For 13 crystals of space group P-4m2, we calculated the band gaps with HSE06, running the unnamed code. Here is what came out. Before these calculations, we relaxed all structures with PBEsol. We did not calculate the mean atomic mass. It is simply worked out from the formula.

```
crystal     mean atomic mass (u)  band gap (eV)
ScTaO4                        48            4.2
YTaO4                         56            4.0
LaTaO4                        64            3.5
NbInO4                        45            3.4
LuNbO4                        55            3.0
Y2I2NCl                       80            1.4
ZrSnC2                        58            1.2
Ni2AsBr                       68            1.0
ZrTlCuN2                      77            0.2
In2SbAs                      107            0.2
Hf2SiGeSe2                   103            0.0
MnTlCuN2                      70            0.0
Hf2SiGeTe2                   119            0.0
```

Where the band gap is larger, the mean atomic mass is usually lower. The trend does not hold for In2SbAs compared with MnTlCuN2. With 0.2 eV against 0.0 eV, In2SbAs has the larger band gap, but its mean atomic mass of 107 u is higher than that of MnTlCuN2, which is 70 u. The 5 crystals that contain oxygen have a mean band gap of 3.6 eV, compared with 0.5 eV for the rest. The band gap drops steadily along ScTaO4 4.2 eV, YTaO4 4.0 eV, LaTaO4 3.5 eV, where only one element moves down its group.